## A table of formation energy and band gap for crystals of space group P6_3/mmc

This table covers 8 crystals of space group P6_3/mmc. For each, it gives the formation energy and band gap, calculated with PBE+D3(BJ) in CP2K.

| crystal | formation energy (eV/atom) | band gap (eV) |
|---|---|---|
| AlInSe3 | −0.55 | 0.0 |
| BaSn3 | −0.50 | 0.0 |
| SnC | 1.44 | 0.2 |
| AlInS3 | −0.88 | 1.1 |
| Cs3CuO | −0.39 | 1.3 |
| GaS | −0.78 | 1.5 |
| SrSnO3 | −1.88 | 2.0 |
| AlInO3 | −2.31 | 2.2 |

Consider AlInO3 2.2 eV, AlInS3 1.1 eV, AlInSe3 0.0 eV. Here one element is replaced by the next one down its group. Each step lowers the band gap. The band gap largely runs against the formation energy. Crystals with a higher formation energy mostly show a smaller band gap.

Cs3CuO and AlInSe3 go against this trend. The formation energy of Cs3CuO is higher (−0.39 eV/atom against −0.55 eV/atom). Yet its band gap is larger: 1.3 eV against 0.0 eV. For the 3 crystals that contain oxygen, the band gap averages 1.8 eV. The remaining crystals average 0.6 eV. With PBE+D3(BJ), calculated band gaps usually fall below measured values.